I calculated the band gaps of 20 crystals that contain silver with PBE0@PBE, using GPAW 26.7.0, and put the results in the table below. The structures were relaxed beforehand with PBEsol, not with the method used for these values. The mean atomic mass in the table is taken from the formula and is not a calculation result.

\begin{tabular}{lrr}
\hline
crystal & mean atomic mass (u) & band gap (eV) \\
\hline
LiAgCl2 (R-3m) & 46 & 4.9 \\
Ag5PS4Cl2 (Amm2) & 64 & 3.3 \\
Ag3BrCl2 (I4/mmm) & 79 & 2.6 \\
NaAgO (I4/mmm) & 49 & 3.1 \\
AgInTe2 (I-42d) & 119 & 1.5 \\
Ba2AgSb (Heusler) & 126 & 0.9 \\
MgAg2GeS4 (Ama2) & 55 & 2.5 \\
Na4AgCl5 (Immm) & 38 & 5.0 \\
Li2AgF3 (P-3m1) & 30 & 4.6 \\
LiAg3H4F8 (R-3m) & 30 & 4.7 \\
KAgSiO3 (C2/c) & 37 & 3.8 \\
Ag4I3Br (Pm-3m) & 112 & 1.9 \\
Ag2IBr (P4/mmm) & 106 & 2.1 \\
MgAgBO3 (P6\_3/mmc) & 32 & 3.1 \\
AgBr (rock salt) & 94 & 2.7 \\
BaAg2S2 (P-3m1) & 83 & 2.7 \\
TaNbAg2O6 (R3) & 59 & 4.3 \\
NaAgCl2 (P4/mmm) & 50 & 3.6 \\
AgCl (I4\_1/amd) & 72 & 3.8 \\
NaLiAg2Cl4 (Pmm2) & 48 & 4.4 \\
\hline
\end{tabular}

The band gap ranges from 0.9 eV for Ba2AgSb up to 5.0 eV for Na4AgCl5. Crystals with a higher mean atomic mass mostly have a smaller band gap, though not in every case.

It doesn't hold for every pair. For TaNbAg2O6 I get a mean atomic mass of 59 u and a band gap of 4.3 eV, for MgAgBO3 a mean atomic mass of 32 u and a band gap of 3.1 eV, so TaNbAg2O6 has the higher mean atomic mass but its band gap is larger. I get a mean band gap of 4.7 eV for the 4 crystals that contain lithium and 2.9 eV for all others.